### Surface energy, density of states near the Fermi level and work function of films with (001) faces from calculation

The table lists the surface energy, density of states near the Fermi level and work function of 14 films with (001) faces, calculated with PBE in GPAW.

```
crystal         crystal structure    film  surface energy (J/m²)  DOS within 0.2 eV of the Fermi level (states/eV per atom)  work function (eV)
Ag2Te(001)                 P2_1/c   3.9 Å                   0.19                                                       0.10                 4.1
HfN(001)                rock salt  20.4 Å                   1.48                                                       0.30                 2.3
GaAu(001)                    Pnma   6.5 Å                   0.69                                                       0.35                 4.0
NiCu5(001)                   P2/m  18.7 Å                   1.33                                                       0.48                 4.8
NiGe(001)                    Pnma  11.7 Å                   1.39                                                       0.48                 4.4
MgPb(001)                    C2/m  10.7 Å                   0.36                                                       0.50                 3.8
Al4Ni3(001)                  C2/m  13.7 Å                   1.41                                                       0.55                 4.4
NiCu2Sn(001)                 Cmcm   6.5 Å                   1.01                                                       0.57                 4.5
Ta2VSi6(001)                 C222  19.6 Å                   2.31                                                       0.63                 4.0
MnFeGe2(001)                 P2_1  14.1 Å                   1.44                                                       0.64                 4.4
Mo3Si4Ge2(001)               C2/m   6.2 Å                   1.78                                                       0.66                 4.5
WMoC(001)                  P2_1/c   6.1 Å                   3.26                                                       0.73                 4.3
TiB(001)                     Pnma   6.8 Å                   3.08                                                       0.82                 3.6
IrO2(001)                  rutile   4.8 Å                   2.56                                                       1.08                 4.8
```

Of the crystals in the table, IrO2(001) has the highest density of states near the Fermi level (1.08 states/eV per atom) and Ag2Te(001) the lowest density of states near the Fermi level (0.10 states/eV per atom). A higher surface energy is, in most cases, accompanied by a higher density of states near the Fermi level. HfN(001) departs from this trend. Its surface energy is higher than that of NiCu2Sn(001) (1.48 J/m² against 1.01 J/m²), yet its density of states near the Fermi level is lower (0.30 states/eV per atom against 0.57 states/eV per atom).